## Maximum shift of a host atom, defect formation energy and outward shift of the neighbours for a set of point defects in crystals that contain nitrogen

For 11 point defects in crystals that contain nitrogen, the maximum shift of a host atom, defect formation energy and outward shift of the neighbours were calculated with PET-OMAD-S using UPET. The values are given below.

```
crystal,crystal structure,defect,max. shift of a host atom (Å),defect formation energy (eV),mean outward shift of neighbours (Å)
Y2Sc3N5,R-3m,"Sc vacancy (site 2 of 2), cell of 39 atoms",0.1,9.8,0.144
MgSnN2,P-6m2,"Sn vacancy, cell of 31 atoms",0.2,6.8,0.093
ScN,I4/mmm,"Sc vacancy, −3% biaxial strain in the (001) plane, cell of 31 atoms",0.1,5.5,0.106
Hf4CN3,R-3m,"Hf vacancy (next to 6 N), cell of 31 atoms",0.1,2.8,0.089
TaNbN,P3m1,"Ta vacancy, cell of 26 atoms",0.1,2.5,0.034
TaMoN2,P-6,"Ta vacancy (6-fold site), cell of 35 atoms",0.1,2.3,0.057
TaMo2N3,Pmm2,"N vacancy (site 3 of 4), cell of 23 atoms",0.1,1.8,-0.016
TaNbCN,P6_3mc,"C-on-N antisite, −0.8% biaxial strain in the (0001) plane, cell of 32 atoms",0.0,1.3,-0.013
AlInSbN,P3m1,"In-on-Sb antisite, cell of 36 atoms",0.2,0.8,0.004
YScN2,Cm,"Y-on-Sc antisite (site 1 of 3), cell of 36 atoms",0.1,0.5,0.060
Zr3HfCN3,Pmmm,"N-on-C antisite, cell of 32 atoms",0.0,-1.8,0.013
```

The largest outward shift of the neighbours in the table is found for the Sc vacancy in Y2Sc3N5 (0.144 Å), and the smallest outward shift of the neighbours for the N vacancy in TaMo2N3 (-0.016 Å). Where a crystal has a larger outward shift of the neighbours than another, its defect formation energy is in most cases higher as well. An exception is found for the Y-on-Sc antisite in YScN2 and the N vacancy in TaMo2N3: the Y-on-Sc antisite in YScN2 has the larger outward shift of the neighbours of the two (0.060 Å against -0.016 Å), yet its defect formation energy is lower (0.5 eV against 1.8 eV). The same is seen when the N-on-C antisite in Zr3HfCN3 is compared with the C-on-N antisite in TaNbCN. Although the outward shift of the neighbours of the N-on-C antisite in Zr3HfCN3 is larger (0.013 Å vs. -0.013 Å), the defect formation energy of the N-on-C antisite in Zr3HfCN3 is lower, at -1.8 eV compared with 1.3 eV for the C-on-N antisite in TaNbCN. Averaged over the 3 crystals that contain scandium, the outward shift of the neighbours comes to 0.103 Å, while the other crystals give a mean of 0.033 Å. The energies given are for neutral defects, where atoms are exchanged with the pure elements.